# Density and volume per atom for a set of crystals that contain selenium

The table below lists density and volume per atom for 12 crystals that contain selenium. All values were calculated at the PBE+rVV10L level with VASP.

| crystal | density (g/cm³) | volume per atom (Å³) |
|---|---|---|
| BiSe (NiAs type) | 8.668 | 27.6 |
| GeSb2Te2Se2 (R3m) | 6.067 | 28.5 |
| ZrHfSe4 (P4/mmm) | 6.914 | 23.4 |
| HfTiSe4 (Imma) | 6.335 | 23.7 |
| Mo2TeSeS2 (P3m1) | 6.239 | 20.5 |
| BaSrZr2Se6 (P-6m2) | 5.269 | 27.8 |
| Pb6Te3SeS2 (P31m) | 6.293 | 38.9 |
| NaInSe2 (R-3m) | 5.036 | 24.4 |
| Mo2SeS3 (P3m1) | 5.405 | 18.8 |
| PbAs2Te2Se2 (R-3m) | 6.696 | 27.3 |
| GeBi2Te2Se2 (R3m) | 7.172 | 29.9 |
| W2TeSe3 (P3m1) | 9.232 | 21.9 |

Within this set, the volume per atom does not follow the density in any evident way. Dividing the mean atomic mass (u) by the volume per atom (Å³) and multiplying by 1.6605 gives the density in g/cm³. Of the crystals listed, W2TeSe3 has the highest density, at 9.232 g/cm³, and NaInSe2 the lowest, at 5.036 g/cm³. Mo2TeSeS2 and Pb6Te3SeS2 have nearly the same density (6.239 g/cm³ and 6.293 g/cm³) but clearly different volumes per atom (20.5 Å³ and 38.9 Å³).